I ran PBE+U calculations in VASP 6.6.1 on 10 crystals that contain cadmium, and the table below collects their net spin moment per atom, formation energy and band gap on the k-point mesh. A gap below 0.1 eV counts as zero.

```
crystal	net moment per atom (μB)	formation energy (eV/atom)	gap on the k-point mesh (eV)
BaCr4CdO8 (Imm2)	0.86	-1.98	0.62
Cr3CdNi8O16 (P-4m2)	0.71	-1.43	0.00
MnCdSiO5 (C2/c)	0.38	-2.24	0.84
Cs4CdCo3F12 (C2)	0.15	-2.67	3.14
VTlCdF7 (Cmcm)	0.10	-2.68	2.02
Mn2Cd3O7 (I4/mmm)	0.00	-1.42	0.38
Cr2Cd3O7 (Cmcm)	0.00	-1.63	0.65
Ta2CdCoO7 (Ima2)	0.00	-2.59	2.08
CdNi2S2O10 (Fddd)	0.00	-1.52	0.82
KMn2CdF7 (Imma)	0.00	-2.85	1.86
```

Averaged over the 3 crystals that contain chromium, the net spin moment per atom is 0.52 μB, against 0.09 μB for the rest. I find no clear link between the band gap on the k-point mesh and the net spin moment per atom for these crystals.